### Antimony-doped crystals that contain carbon: distance to the site's neighbours and change in volume per atom

Below are 9 antimony-doped crystals that contain carbon with their distance to the site's neighbours and change in volume per atom, all computed at the r2SCAN level using the unnamed plane-wave code.

| crystal | crystal structure | defect | mean distance to neighbours (Å) | change in volume (%) |
|---|---|---|---|---|
| Ta4Nb4CN3 | P3m1 | Sb-doped, cell of 48 atoms | 2.7206 | 1.2 |
| Si5Ge5C2 | Pm | Sb-doped, cell of 48 atoms | 2.5540 | 4.0 |
| Si6SnC | P-42m | Sb-doped, cell of 32 atoms | 2.3985 | 2.3 |
| Nb2CN | R-3m | Sb-doped, cell of 28 atoms | 2.2729 | 1.9 |
| TaC | rock salt | Sb-doped, cell of 54 atoms | 2.2439 | 0.8 |
| TaSiC2 | R3m | Sb-doped, cell of 64 atoms | 2.1968 | 1.3 |
| TiSiC2 | R3m | Sb-doped, cell of 28 atoms | 2.1269 | 3.1 |
| Si4SnC5 | I-4m2 | Sb-doped, cell of 50 atoms | 2.0927 | -0.1 |
| Si4GeC5 | R3m | Sb-doped, cell of 40 atoms | 2.0702 | 2.3 |

For these crystals, knowing the distance to the site's neighbours says little about the change in volume per atom. The largest change in volume per atom in the table belongs to Sb-doped Si5Ge5C2 (4.0 %), the smallest to Sb-doped Si4SnC5 (-0.1 %). For the 3 crystals that contain tantalum, the mean change in volume per atom is 1.1 %, compared with 2.2 % for all other entries.